Table below has 11 films with (111) faces. Columns: work function, net spin moment per atom and surface energy. All values calculated with PBEsol in GPAW.

| crystal | crystal structure | film | work function (eV) | net moment per atom (μB) | surface energy (J/m²) |
|---|---|---|---|---|---|
| Ni(111) | fcc | 6.0 Å | 5.19 | 0.65 | 2.31 |
| Fe3Pt(111) | Cu3Au type | 6.4 Å | 5.04 | 2.21 | 2.24 |
| CoCu2(111) | fluorite | 15.6 Å | 4.92 | 0.56 | 1.21 |
| CoCu3(111) | Cu3Au type | 6.1 Å | 4.93 | 0.32 | 1.81 |
| Fe3Ni(111) | Cu3Au type | 6.1 Å | 5.09 | 2.11 | 2.56 |
| GaFe3(111) | Cu3Au type | 8.3 Å | 4.93 | 1.73 | 2.18 |
| Cs2IrCl6(111) | Fm-3m | 11.7 Å | 5.61 | 0.11 | 0.08 |
| Ni3Pt(111) | Cu3Au type | 4.2 Å | 5.29 | 0.65 | 2.11 |
| CrAu3(111) | Cu3Au type | 7.0 Å | 4.93 | 1.11 | 1.09 |
| Fe(111) | bcc | 8.1 Å | 4.03 | 2.31 | 3.22 |
| FePd3(111) | Cu3Au type | 6.6 Å | 5.12 | 1.04 | 1.78 |

The net spin moment per atom of Fe(111) is the largest here, 2.31 μB. That of Cs2IrCl6(111) is the smallest, 0.11 μB. Where the surface energy is higher, the net spin moment per atom is mostly larger as well. CoCu3(111) is an exception with respect to CrAu3(111). Its surface energy is higher (1.81 J/m² against 1.09 J/m²), but its net spin moment per atom is smaller (0.32 μB against 1.11 μB). The 5 crystals that contain iron average 1.88 μB in net spin moment per atom. The others average 0.57 μB.